Point defects in crystals that contain arsenic: maximum gap near the Fermi level, change in volume per atom and distance to the site's neighbours

For 15 point defects in crystals that contain arsenic, we calculated the maximum gap near the Fermi level, change in volume per atom and distance to the site's neighbours with r2SCAN, running the unnamed code. Here is what came out.

```
crystal,crystal structure,defect,max. gap near the Fermi level (eV),change in volume (%),mean distance to neighbours (Å)
InAgAsCl,P3m1,11.1% Zn,0.741,-1.92,2.4214
GaInAsP,C222,"Sn-doped, −2.4% biaxial strain in the (110) plane, cell of 32 atoms",0.643,1.63,2.5967
Al2AsP,P3m1,"S-doped, cell of 48 atoms",1.355,-0.33,2.4556
Ga3AsP2,Cm,"Se-doped, cell of 36 atoms",1.640,0.47,2.5416
CdAs2,I4_122,"Sc-doped, cell of 24 atoms",0.600,0.02,2.7124
Al3As2P,P3m1,"S-doped, cell of 24 atoms",1.442,-0.46,2.4701
Al3Ga4As5P2,R3m,"In-doped, cell of 42 atoms",1.210,1.15,2.5861
Al2CuAsSe2,I-4m2,"Br-doped, cell of 30 atoms",1.119,1.21,2.7347
In2AsP,R3m,"Se-doped, cell of 28 atoms",0.455,1.47,2.7370
Al6SbAs5,P3m1,"Ti-doped, cell of 48 atoms",0.431,0.47,2.5205
Al2In2As3P,Fmm2,25% Hg,1.039,-0.24,2.6165
Ga2SbAs,Pmm2,8.33% Sn,0.217,0.94,2.6079
AlIn6As7,Cm,"Ga-doped, cell of 28 atoms",0.405,-1.57,2.4876
Al4GaAs5,Cm,"Cd-doped, cell of 50 atoms",1.702,0.78,2.6001
AlAs,zinc blende,12.5% Bi,1.058,4.51,2.6255
```

Of the crystals in the table, Se-doped In2AsP has the largest distance to the site's neighbours, at 2.7370 Å, and InAgAsCl with 11.1% Zn the smallest, at 2.4214 Å. On the whole, the change in volume per atom follows the distance to the site's neighbours upward, although some crystals may not fit the trend. Compare Sc-doped CdAs2 with Sn-doped GaInAsP. The distance to the site's neighbours is larger for Sc-doped CdAs2 (2.7124 Å against 2.5967 Å), but the change in volume per atom of Sc-doped CdAs2 is smaller (0.02 % against 1.63 %). A further exception is Al2In2As3P with 25% Hg compared with In-doped Al3Ga4As5P2. Although the distance to the site's neighbours of Al2In2As3P with 25% Hg is larger (2.6165 Å versus 2.5861 Å), its change in volume per atom is smaller (-0.24 % versus 1.15 %). Al2In2As3P with 25% Hg and AlAs with 12.5% Bi have almost the same distance to the site's neighbours (2.6165 Å and 2.6255 Å), but their change in volume per atom differs clearly, -0.24 % against 4.51 %.